A comparison of defect formation energy and maximum shift of a host atom among point defects in crystals that contain nitrogen

For 18 point defects in crystals that contain nitrogen, the defect formation energy and maximum shift of a host atom were calculated with r2SCAN using the unnamed code, and the results are collected in the following table.

| crystal | crystal structure | defect | defect formation energy (eV) | max. shift of a host atom (Å) |
|---|---|---|---|---|
| ZrHfTi2N4 | Pmmm | Hf-on-Zr antisite, cell of 32 atoms | -0.061 | 0.024 |
| HfTi2CN2 | I4/mmm | Ti vacancy, cell of 29 atoms | 3.617 | 0.171 |
| HfTi4N5 | R-3m | H interstitial, cell of 41 atoms | 1.974 | 0.155 |
| W3Mo5N8 | Cm | N vacancy (site 6 of 6), cell of 31 atoms | 2.216 | 0.162 |
| Sc3AlGa2N6 | Cm | Ga vacancy (site 2 of 2), cell of 35 atoms | 6.671 | 0.335 |
| Al2Ga2AsPN2 | P2 | O interstitial, cell of 33 atoms | -1.084 | 0.707 |
| TiNb3N4 | P-6m2 | O interstitial, cell of 33 atoms | 0.977 | 0.130 |
| TiMo7N8 | P3m1 | Mo vacancy (site 1 of 3), cell of 31 atoms | 1.173 | 0.162 |
| Al5GaAs3P2N | Cm | P-on-As antisite (site 2 of 3), cell of 36 atoms | -0.274 | 0.068 |
| TaNb2N3 | P-6m2 | Ta vacancy, cell of 23 atoms | 4.037 | 0.115 |
| AlGaIn5N7 | R3m | Al-on-In antisite (site 3 of 5), cell of 42 atoms | -2.999 | 0.246 |
| Ta2CN | P3m1 | C vacancy, cell of 35 atoms | 0.353 | 0.544 |
| InN | rock salt | F interstitial, cell of 33 atoms | 1.706 | 1.718 |
| ZrHfTiN3 | P3m1 | Ti vacancy, cell of 23 atoms | 2.944 | 0.107 |
| AlGa3In2N6 | P3m1 | Al-on-In antisite (site 2 of 2), cell of 36 atoms | -3.572 | 0.241 |
| KMgScN2 | P-4m2 | Mg vacancy, cell of 39 atoms | 4.748 | 0.299 |
| WMoN2 | P3m1 | C interstitial, cell of 33 atoms | 7.944 | 0.263 |
| Zr6CN3 | R3 | N vacancy (site 2 of 3), cell of 29 atoms | 3.920 | 0.080 |

The maximum shift of a host atom ranges from 0.024 Å for the Hf-on-Zr antisite in ZrHfTi2N4 to 1.718 Å for the F interstitial in InN. Comparing the maximum shift of a host atom with the defect formation energy across the table reveals no clear trend. Averaged over the 3 crystals that contain indium, the maximum shift of a host atom is 0.735 Å, compared with 0.221 Å for the others.

All defects considered here are neutral. Their energies are given for atoms exchanged with the pure elements.